### Computed minimum direct gaps across crystals of space group Pnnm

Using Quantum ESPRESSO with LDA, the minimum direct gaps were calculated for 8 crystals of space group Pnnm, and the table below gives the values. Relaxed structures were taken from a prior step with r2SCAN. Unlike the other columns, the mean atomic mass is not calculated but follows directly from the formula.

<table>
<tr><th>crystal</th><th>minimum direct gap (eV)</th><th>mean atomic mass (u)</th></tr>
<tr><td>CaI2</td><td>3.312</td><td>98</td></tr>
<tr><td>Cs2O</td><td>1.021</td><td>94</td></tr>
<tr><td>FeSe2</td><td>0.753</td><td>71</td></tr>
<tr><td>Mg2C3</td><td>2.618</td><td>17</td></tr>
<tr><td>PtO2</td><td>0.784</td><td>76</td></tr>
<tr><td>GaSe</td><td>1.413</td><td>74</td></tr>
<tr><td>InSe</td><td>1.130</td><td>97</td></tr>
<tr><td>AlSe</td><td>1.533</td><td>53</td></tr>
</table>

No clear relation between mean atomic mass and minimum direct gap appears in this table.